Each of the 8 point defects in crystals that contain sulfur in the table was calculated with MACE-MPA-0 in MACE, and the columns give the maximum shift of a host atom and outward shift of the neighbours that came out.

```
crystal        crystal structure                                                                              defect  max. shift of a host atom (Å)  mean outward shift of neighbours (Å)
Mg3Cd3Te2SeS3               P31m                                                  Te-on-S antisite, cell of 36 atoms                          0.259                                   0.2
FeBiSO2                     P4mm                                                 Bi-on-Fe antisite, cell of 30 atoms                          0.442                                   0.2
Be3CdTe2S2                   R3m                                   Cd-on-Te antisite (site 1 of 2), cell of 32 atoms                          0.160                                   0.2
NaS                     P6_3/mmc  Na vacancy (site 1 of 2), +1% biaxial strain in the (0001) plane, cell of 31 atoms                          0.105                                   0.1
Ni3S4                      Fd-3m                                          Ni vacancy (4-fold site), cell of 27 atoms                          0.078                                   0.1
Pb2SeS                      R-3m                                                 Se-on-Pb antisite, cell of 28 atoms                          0.156                                   0.1
ZrSiS                       Cmme         Si-on-S antisite, +1.6% biaxial strain in the (110) plane, cell of 24 atoms                          0.061                                   0.0
Hf2S                    P6_3/mmc                                                         S vacancy, cell of 23 atoms                          0.038                                   0.0
```

If you compare two crystals from the table, the one with the larger outward shift of the neighbours usually also has the larger maximum shift of a host atom.